# Calculated formation energy and band gap of crystals of space group Pmc2_1 that contain nitrogen

This table summarizes formation energy and band gap of 6 crystals of space group Pmc2_1 that contain nitrogen, as computed at the PBE level with CP2K 2026.2.

```
crystal  formation energy (eV/atom)  band gap (eV)
AlBPN                        -0.591           0.93
TaWN2                        -0.741           0.00
GaAlN2                       -0.944           2.82
TaNbN2                       -0.856           0.00
Al2PN                        -0.845           0.59
B2PN                         -0.380           1.06
```

Among the 3 crystals that contain aluminium, the mean band gap is 1.45 eV. For all others it is 0.35 eV. We see no systematic dependence of formation energy on band gap here.